For each of 10 point defects in crystals that contain carbon, the table gives the distance to the site's neighbours and change in volume per atom as calculated with PET-OMat-S in UPET 0.3.1.

```
crystal  crystal structure                      defect  mean distance to neighbours (Å)  change in volume (%)
TiSiC2                P3m1  Ta-doped, cell of 36 atoms                           2.0341                   0.4
Si2C3                I-4m2                     16.7% B                           2.0150                   3.8
Ti2AlC            P6_3/mmc  Ta-doped, cell of 32 atoms                           2.1376                   0.3
Hf4C3N               Pm-3m  Se-doped, cell of 32 atoms                           2.5168                   3.8
ZrTa2C3              P-3m1   B-doped, cell of 36 atoms                           2.3186                   0.5
NbWCN                 P3m1                      25% Ta                           2.2423                  -0.2
ScAl3C3           P6_3/mmc  Si-doped, cell of 42 atoms                           1.9421                  -0.6
Ti2CN                 R-3m                     6.25% W                           2.1535                   0.3
Nb2AlC            P6_3/mmc  Si-doped, cell of 32 atoms                           2.9777                  -0.7
Al2CS                  R3m                      25% Ge                           2.0676                  11.0
```

The largest change in volume per atom in the table belongs to Al2CS with 25% Ge (11.0 %), the smallest to Si-doped Nb2AlC (-0.7 %). Knowing the distance to the site's neighbours of a crystal in this set says little about its change in volume per atom. A pair with almost equal distance to the site's neighbours is Ta-doped TiSiC2 and Al2CS with 25% Ge, at 2.0341 Å and 2.0676 Å. Their change in volume per atom differs clearly, at 0.4 % and 11.0 %.